Here we give the minimum optical phonon frequency and lattice parameter a for 6 crystals of space group Fm-3m. These are calculated values, obtained with MEAM in LAMMPS 22 Jul 2025.

| crystal | min. optical phonon at Γ (cm⁻¹) | a (Å) |
|---|---|---|
| AlFe3 | 232.3 | 5.7582 |
| Ni3Pd | 212.7 | 5.7791 |
| FeCoNi6 | 141.3 | 7.0863 |
| MnFeNi6 | 134.7 | 7.1185 |
| MnFeCo6 | 121.4 | 7.1136 |
| CoPt7 | 89.4 | 7.7789 |

Where the lattice parameter a is larger, the minimum optical phonon frequency is usually lower. Compare MnFeNi6 and MnFeCo6. The lattice parameter a of MnFeNi6 (7.1185 Å) is larger than that of MnFeCo6 (7.1136 Å), but the minimum optical phonon frequency of MnFeNi6 (134.7 cm⁻¹) is higher than that of MnFeCo6 (121.4 cm⁻¹). Of all the crystals in the table, CoPt7 has the largest lattice parameter a (7.7789 Å) and AlFe3 has the smallest lattice parameter a (5.7582 Å).